**A table of minimum optical phonon frequency, volume per atom and maximum zone-centre phonon frequency without LO shift for crystals of space group I4/mmm that contain silicon**

The table we put together listed the minimum optical phonon frequency, volume per atom and maximum zone-centre phonon frequency without LO shift of 7 crystals of space group I4/mmm that contain silicon, all calculated with SevenNet-0 in SevenNet 0.13.0.

| crystal | min. optical phonon at Γ (cm⁻¹) | volume per atom (Å³) | max. phonon at Γ, no LO shift (cm⁻¹) |
|---|---|---|---|
| VSi2 | 187.75 | 12.84 | 364 |
| TaSi2 | 185.94 | 15.03 | 279 |
| Co2IrSi6 | 82.04 | 13.83 | 378 |
| CeRu2Si2 | 78.87 | 17.16 | 351 |
| LuRu2Si2 | 67.42 | 16.42 | 394 |
| Co2PdSi6 | 55.99 | 13.96 | 382 |
| HfRu2Si2 | 25.42 | 15.58 | 466 |

The highest minimum optical phonon frequency in the table belonged to VSi2 (187.75 cm⁻¹), and the lowest minimum optical phonon frequency belonged to HfRu2Si2 (25.42 cm⁻¹). There was a rough trend the other way round: a higher minimum optical phonon frequency tended to come with a lower maximum zone-centre phonon frequency without LO shift.

An exception we marked was VSi2. Its minimum optical phonon frequency of 187.75 cm⁻¹ was higher than the 185.94 cm⁻¹ of TaSi2, but its maximum zone-centre phonon frequency without LO shift of 364 cm⁻¹ came out higher than the 279 cm⁻¹ of TaSi2. For VSi2 and TaSi2 the minimum optical phonon frequency was practically the same (187.75 cm⁻¹ and 185.94 cm⁻¹), while the maximum zone-centre phonon frequency without LO shift was not, with 364 cm⁻¹ for VSi2 and 279 cm⁻¹ for TaSi2. We grouped together the 3 crystals that contain ruthenium. Their minimum optical phonon frequency averaged 57.24 cm⁻¹, while the other crystals averaged 127.93 cm⁻¹.